We calculated the mean nearest-neighbour distances for 16 crystals of space group P2/m, using PBE+D3(BJ) in VASP 6.6.1, and collected the results in the table that follows. Unlike the other columns, the mean atomic mass follows from the formula alone.

```
crystal       mean nearest-neighbour distance (Å)  mean atomic mass (u)
Bi4Sb4Te5Se7                                2.953                   126
TaInSe4                                     2.617                   102
ZrTaSe4                                     2.617                    98
HfSnSe2S2                                   2.610                    87
Bi8TeSe5                                    2.973                   157
ZrVS4                                       2.414                    45
Zr3TiTe8                                    2.839                   112
NbVSn2Te8                                   2.845                   117
Sn2Se3S                                     2.683                    84
Zr2TiSnS8                                   2.511                    50
VSnS4                                       2.407                    50
CaCdCl4                                     2.678                    49
VPtTe4                                      2.694                   126
Zr2HfTaSe8                                  2.648                    98
TaNb3Te8                                    2.789                   123
Bi2Sb2Te5Se                                 3.026                   138
```

Of all the crystals here, the mean nearest-neighbour distance is largest for Bi2Sb2Te5Se (3.026 Å) and smallest for VSnS4 (2.407 Å). There is a tendency here: where the mean atomic mass is higher, the mean nearest-neighbour distance is usually larger too. The tendency does not hold for every pair. HfSnSe2S2 has the higher mean atomic mass (87 u against 49 u for CaCdCl4), yet its mean nearest-neighbour distance of 2.610 Å is smaller than that of CaCdCl4, at 2.678 Å.